## Data set: surface energy and mean nearest-neighbour distance of films that contain germanium

This data set lists the surface energy and mean nearest-neighbour distance of 11 films that contain germanium. All values were calculated with PBEsol in GPAW.

| crystal | crystal structure | film | surface energy (J/m²) | mean nearest-neighbour distance (Å) |
|---|---|---|---|---|
| GeO2(0001) | P3_221 | 5.7 Å | 1.775 | 1.72 |
| Pt2SiGe(100) | Pmma | 7.3 Å | 0.859 | 2.46 |
| Mn3Ge(111) | Cu3Au type | 6.2 Å | 2.133 | 2.48 |
| PtGe4(100) | P4/nbm | 12.0 Å | 0.991 | 2.53 |
| TiGe2O6(001) | C2/c | 7.9 Å | 1.568 | 1.77 |
| MgGeO3(100) | C2/m | 12.4 Å | 0.338 | 1.82 |
| NiRuGe2(001) | P2_1 | 4.7 Å | 1.273 | 2.42 |
| Co3Ge2(11-20) | P-6m2 | 7.8 Å | 1.733 | 2.33 |
| MoGe2(001) | I4/mmm | 16.4 Å | 1.748 | 2.66 |
| W3Si5Ge(001) | C2 | 6.6 Å | 2.269 | 2.52 |
| Cs2GeCS(11-20) | P-6m2 | 5.3 Å | -0.359 | 2.72 |

Across these entries, mean nearest-neighbour distance does not follow surface energy in any obvious way.